Volume per atom and density of states near the Fermi level across crystals that contain gallium

For 11 crystals that contain gallium, we calculated the volume per atom and density of states near the Fermi level with PBEsol in GPAW 26.7.0, and the results are gathered in the table below.

| crystal | volume per atom (Å³) | DOS within 0.2 eV of the Fermi level (states/eV per atom) |
|---|---|---|
| GaNi3 (Fm-3m) | 11.1 | 0.792 |
| Ga3Ir4Si (Im-3m) | 13.7 | 0.706 |
| TiMnGa2 (Pmmm) | 14.1 | 0.715 |
| CaGa2C2 (P2/m) | 14.8 | 0.319 |
| Ga2Cu (antifluorite) | 15.9 | 0.307 |
| Zr3Hf2Ga (P-6m2) | 21.2 | 0.874 |
| SrAl2Ga2 (C2/m) | 21.4 | 0.246 |
| GaSb (CsCl type) | 22.1 | 0.525 |
| GaGeBiSe4 (I-4m2) | 24.0 | 0.302 |
| AlGaBSb3 (P3m1) | 25.1 | 0.041 |
| Ga3Sb2As (P3m1) | 26.7 | 0.031 |

The largest volume per atom in the table belongs to Ga3Sb2As (26.7 Å³). The smallest volume per atom belongs to GaNi3 (11.1 Å³). There is a general tendency for the density of states near the Fermi level to be lower in crystals whose volume per atom is larger. An exception appears with Zr3Hf2Ga and Ga3Ir4Si. The density of states near the Fermi level of Zr3Hf2Ga is higher (0.874 states/eV per atom, against 0.706 states/eV per atom for Ga3Ir4Si), even though Zr3Hf2Ga has the larger volume per atom (21.2 Å³, against 13.7 Å³). For the 3 crystals that contain antimony, the mean volume per atom comes to 24.6 Å³. The remaining crystals average 17.0 Å³.